**Maximum shift of a host atom, gap between filled and empty levels and outward shift of the neighbours of point defects in crystals that contain aluminium**

The table lists maximum shift of a host atom, gap between filled and empty levels and outward shift of the neighbours for 14 point defects in crystals that contain aluminium, calculated with r2SCAN+D3(BJ)-ATM in the unnamed plane-wave code.

| crystal | crystal structure | defect | max. shift of a host atom (Å) | gap between filled and empty levels (eV) | mean outward shift of neighbours (Å) |
|---|---|---|---|---|---|
| Al4CdP4Se | R3m | Al-on-P antisite (site 1 of 4), cell of 40 atoms | 0.23 | 0.0 | 0.165 |
| Al3GaO6 | Cm | O vacancy (site 2 of 6), cell of 39 atoms | 0.15 | 3.6 | −0.063 |
| AlIn3P4 | P-43m | Al-on-In antisite, cell of 32 atoms | 0.14 | 1.8 | −0.145 |
| AlGaB4N6 | Cm | N vacancy (site 6 of 6), cell of 35 atoms | 0.40 | 0.2 | 0.041 |
| GaAlN2 | P-4m2 | N vacancy (next to 2 Al and 2 Ga), cell of 31 atoms | 0.07 | 0.0 | −0.035 |
| ScAl3O6 | R3 | Sc-on-Al antisite (site 1 of 3), cell of 40 atoms | 0.15 | 5.5 | 0.122 |
| Al2Ga2SnO8 | C2/m | Ga vacancy, cell of 38 atoms | 0.31 | 0.1 | 0.162 |
| Al3Ga3Sb5As | Cm | Al vacancy (site 3 of 3), cell of 23 atoms | 0.32 | 0.0 | −0.251 |
| AlGaInSb3 | Imm2 | In-on-Ga antisite, cell of 30 atoms | 0.15 | 0.8 | 0.137 |
| Al2InP3 | P3m1 | P vacancy (next to 1 Al and 3 In), −2.4% biaxial strain in the (0001) plane, cell of 23 atoms | 0.37 | 0.0 | −0.187 |
| Al3Ga2InN6 | Pm | N-on-Al antisite (site 3 of 3), cell of 24 atoms | 0.25 | 1.1 | 0.118 |
| AlN | wurtzite | N vacancy, cell of 35 atoms | 0.05 | 0.0 | −0.034 |
| ScAl3N4 | Pm-3m | N vacancy (next to 6 Al), cell of 31 atoms | 0.07 | 0.0 | 0.065 |
| AlP | wurtzite | P-on-Al antisite, cell of 48 atoms | 0.05 | 0.9 | 0.037 |

Sorting the entries by outward shift of the neighbours does not produce any recognizable order in gap between filled and empty levels. The 3 crystals that contain oxygen have a mean gap between filled and empty levels of 3.1 eV. The others have a mean of 0.4 eV.